Data on crystals that contain niobium: mean nearest-neighbour distance, minimum optical phonon frequency and maximum zone-centre phonon frequency without LO shift

The table below lists the mean nearest-neighbour distance, minimum optical phonon frequency and maximum zone-centre phonon frequency without LO shift of 17 crystals that contain niobium, calculated with SevenNet-l3i5 in SevenNet 0.13.0. Unlike the other columns, the mean atomic mass follows from the formula alone and was not calculated.

```
crystal	mean nearest-neighbour distance (Å)	min. optical phonon at Γ (cm⁻¹)	max. phonon at Γ, no LO shift (cm⁻¹)	mean atomic mass (u)
ZrHfNb2O8 (Pmm2)	2.1858	-232.15	607.51	48.6
Li3Ta2NbO9 (P-3m1)	2.0709	-195.23	958.59	41.3
Li2NbSbO6 (P4/m)	2.0689	-188.13	812.34	32.5
Sr4Nb2O9 (P-3m1)	2.1498	-173.17	825.34	45.4
Ta2NbTl3B2O12 (Amm2)	1.8730	-133.88	1216.76	64.1
HfNbMo2N4 (P3m1)	2.1528	-133.29	651.25	64.9
Li2TaNbO6 (R-3)	2.0090	-99.75	863.18	38.4
LiZrNbAg (Pmm2)	2.6980	-68.80	390.49	74.7
LaNb2AlO8 (C2)	1.9429	-33.39	749.20	40.0
LiNbH3O (P-1)	1.8930	19.03	1891.99	19.8
Sr3Hf2NbO9 (P4/mmm)	2.2254	19.13	700.73	57.1
TiTa2Nb5C4 (P3m1)	2.1897	37.22	645.10	76.9
TaNb3Ge4Sn2Sb2 (I4mm)	2.7589	37.76	283.95	102.6
Ta3NbIr4 (I4/mmm)	2.8030	56.48	168.62	175.6
TiNb (Cmmm)	2.7920	88.36	176.15	70.4
TaNb2W (F-43m)	2.8459	103.07	186.66	137.7
TaNbMo2 (P2/m)	2.7710	109.14	222.49	116.4
```

In general, a larger mean nearest-neighbour distance goes with a higher minimum optical phonon frequency in this table, though not in every case. This does not hold for ZrHfNb2O8 and LiNbH3O. The mean nearest-neighbour distance of ZrHfNb2O8 is larger (2.1858 Å against 1.8930 Å), while its minimum optical phonon frequency is lower (-232.15 cm⁻¹ against 19.03 cm⁻¹). Sr4Nb2O9 and LaNb2AlO8 also depart from the tendency. The mean nearest-neighbour distance of Sr4Nb2O9 is larger (2.1498 Å versus 1.9429 Å), but its minimum optical phonon frequency of -173.17 cm⁻¹ is lower than the -33.39 cm⁻¹ of LaNb2AlO8. With almost equal mean nearest-neighbour distance, 1.8730 Å for Ta2NbTl3B2O12 and 1.8930 Å for LiNbH3O, the two differ clearly in minimum optical phonon frequency: -133.88 cm⁻¹ against 19.03 cm⁻¹. Where a frequency below is negative, it denotes an imaginary mode, which indicates that the structure is unstable as given.